Results for films that contain rubidium: electron affinity, ionisation energy and band gap

Using GPAW, the electron affinity, ionisation energy and band gap of 6 films that contain rubidium were calculated with LDA. The results are tabulated below. The crystal structures had been relaxed beforehand with PBEsol.

| crystal | crystal structure | film | electron affinity (eV) | ionisation energy (eV) | band gap (eV) |
|---|---|---|---|---|---|
| RbInS2(110) | I-42d | 10.4 Å | 3.41 | 5.33 | 1.93 |
| Cs2RbKS6(010) | Cm | 7.6 Å | 3.02 | 4.56 | 1.54 |
| Rb2Tl3I5(110) | – | 15 Å, Rb at the surface | 2.95 | 4.70 | 1.76 |
| RbHgSe(001) | – | 7 Å, Rb at the surface | 2.20 | 3.12 | 0.92 |
| RbCl(001) | rock salt | 9.8 Å | 1.65 | 6.26 | 4.61 |
| RbKZn2P2(11-20) | – | 8 Å, Rb at the surface | 2.42 | 3.50 | 1.08 |

The order of the crystals by ionisation energy matches their order by band gap in every case. At the top of the range in ionisation energy stands RbCl(001) with 6.26 eV. At the bottom stands RbHgSe(001) with 3.12 eV.